The table lists volume per atom, Fermi velocity and density of states near the Fermi level for 10 crystals that contain calcium, calculated with rev-vdW-DF2 in CP2K 2026.2. The mean atomic mass is taken from the formula, not computed.

| crystal | structure | volume per atom (Å³) | mean atomic mass (u) | mean Fermi velocity (×10⁵ m/s) | DOS within 0.2 eV of the Fermi level (states/eV per atom) |
|---|---|---|---|---|---|
| CaN2 | I4/mmm | 12.7 | 22.70 | 5.37 | 0.5 |
| Ca2GaIn | Amm2 | 27.6 | 66.17 | 5.64 | 0.5 |
| Ca2GaPb | Amm2 | 29.4 | 89.27 | 4.28 | 0.4 |
| CaRuN2 | R3m | 14.5 | 42.29 | 2.86 | 0.4 |
| CaGe2 | R-3m | 24.4 | 61.78 | 4.65 | 0.2 |
| CaGa2 | R-3m | 24.6 | 59.84 | 6.89 | 0.5 |
| CaHg | CsCl type | 26.8 | 120.33 | 7.54 | 0.6 |
| Ca2GaGe | Amm2 | 25.8 | 55.63 | 4.31 | 0.3 |
| CaSi2 | R-3m | 22.2 | 32.08 | 4.11 | 0.2 |
| Ca2GaSi | Amm2 | 25.0 | 44.49 | 4.21 | 0.3 |

In this table, a higher density of states near the Fermi level usually comes with a higher Fermi velocity. An exception: CaRuN2 has a higher density of states near the Fermi level than CaGe2 (0.4 states/eV per atom against 0.2 states/eV per atom), yet its Fermi velocity is lower (2.86 ×10⁵ m/s against 4.65 ×10⁵ m/s). The Fermi velocity ranges from 2.86 ×10⁵ m/s for CaRuN2 to 7.54 ×10⁵ m/s for CaHg.